### Table: Poisson's ratio, bulk modulus and longitudinal speed of sound of crystals that contain fluorine

This table holds Poisson's ratio, bulk modulus and longitudinal speed of sound of 6 crystals that contain fluorine, each computed with LDA using SIESTA 5.4.2.

| crystal | Poisson's ratio | bulk modulus (GPa) | longitudinal speed of sound (km/s) |
|---|---|---|---|
| Cd2HgF6 (P-3m1) | 0.384 | 132 | 4.8 |
| MgCd2F6 (P-3m1) | 0.376 | 126 | 5.4 |
| RbAgF3 (cubic perovskite) | 0.364 | 83 | 4.7 |
| BaSr3F8 (Pm-3m) | 0.315 | 85 | 5.3 |
| KZnF3 (cubic perovskite) | 0.299 | 100 | 6.2 |
| RbMgF3 (cubic perovskite) | 0.243 | 89 | 6.1 |

The longitudinal speed of sound ranges from 4.7 km/s for RbAgF3 to 6.2 km/s for KZnF3. Where the Poisson's ratio is higher, the longitudinal speed of sound is lower in most cases. The comparison between Cd2HgF6 and RbAgF3 breaks the pattern. The Poisson's ratio is 0.384 for Cd2HgF6 and 0.364 for RbAgF3, but the longitudinal speed of sound of Cd2HgF6, 4.8 km/s, is higher than the 4.7 km/s found for RbAgF3.